Results for point defects in crystals that contain germanium: maximum atomic spin moment and maximum gap near the Fermi level

This table collects 15 point defects in crystals that contain germanium. Their maximum atomic spin moment and maximum gap near the Fermi level were calculated with Quantum ESPRESSO at the PBE level. The geometries going into these calculations come from a prior relaxation with PBEsol.

```
crystal,crystal structure,defect,max. spin moment of an atom (μB),max. gap near the Fermi level (eV)
SiGeN2O,P2_1,25% F,0.1,1.6
Si2GeO6,C2,4.17% N,0.5,3.0
Ge3N4,I-43d,"F interstitial, cell of 29 atoms",0.1,1.7
Mg2SiGeO6,R3,"Mg-on-Ge antisite, cell of 40 atoms",0.2,4.7
MgGeN2,R3m,"C-doped, cell of 28 atoms",0.1,0.7
GeTe2O6,P2_1/c,8.33% F,0.1,1.8
Si2GeN4,Pm,"Ge vacancy (site 1 of 2), cell of 27 atoms",0.7,2.8
SiGeS4,I-4,"As-doped, cell of 30 atoms",0.3,0.8
Hf2SiGeO8,I-4m2,12.5% N,0.5,3.1
Si5GeN8,I-4,"O-doped, cell of 28 atoms",0.1,1.7
CrGeTe3,–,"Te-on-Cr antisite, sheet, cell of 30 atoms",2.8,0.4
GeO2,P3_221,16.7% N,0.6,1.3
Si3GeO8,P-4,"Sb-doped, cell of 24 atoms",0.1,2.6
SiGe3O8,C2,12.5% Cl,0.1,1.5
GeSiC2,R3m,"C interstitial, cell of 29 atoms",0.2,0.9
```

The maximum gap near the Fermi level spans from 0.4 eV for the Te-on-Cr antisite in CrGeTe3 up to 4.7 eV for the Mg-on-Ge antisite in Mg2SiGeO6. For these crystals, maximum gap near the Fermi level and maximum atomic spin moment vary largely independently of each other. If you split the table, the 8 crystals that contain oxygen come to a mean maximum gap near the Fermi level of 2.5 eV, compared with 1.3 eV for the rest.